Each row of the table is one of 17 crystals of space group R3m that contain tin. The mean nearest-neighbour distance and density of states near the Fermi level are given for each. The calculations used PBEsol and were run in VASP.

| crystal | mean nearest-neighbour distance (Å) | DOS within 0.2 eV of the Fermi level (states/eV per atom) |
|---|---|---|
| Co3Sn2SeS | 2.3004 | 0.52 |
| Ni3Ag3Sn2 | 2.6126 | 0.50 |
| Ti2Si3Sn2C3 | 2.1389 | 0.50 |
| NiCu4AgSn2 | 2.5712 | 0.31 |
| Si5Ge2SnC2 | 2.1179 | 0.27 |
| HgSnN2 | 2.1078 | 0.24 |
| Si3Sn2C3 | 2.0573 | 0.24 |
| GeSnPb3 | 2.7950 | 0.23 |
| ZrGe5Sn4 | 2.5928 | 0.22 |
| Ge4SnPb4C | 2.5757 | 0.21 |
| Ge5Sn2Pb | 2.5833 | 0.18 |
| CdSnN2 | 2.0875 | 0.17 |
| ZnSnBi2 | 2.7717 | 0.16 |
| Zn2Sn2C3 | 2.1038 | 0.14 |
| Ge5Sn4Pb | 2.6110 | 0.14 |
| Mg2Sn3O5 | 2.0941 | 0.11 |
| Si3Ge4Sn | 2.4202 | 0.08 |

In this set, GeSnPb3 has the largest mean nearest-neighbour distance: 2.7950 Å. Si3Sn2C3 lies at the other end, with 2.0573 Å. Now compare density of states near the Fermi level and mean nearest-neighbour distance. In this table there is no clear relation between them. Some of these crystals exist only on paper. Calculations like these do not settle whether they can be made.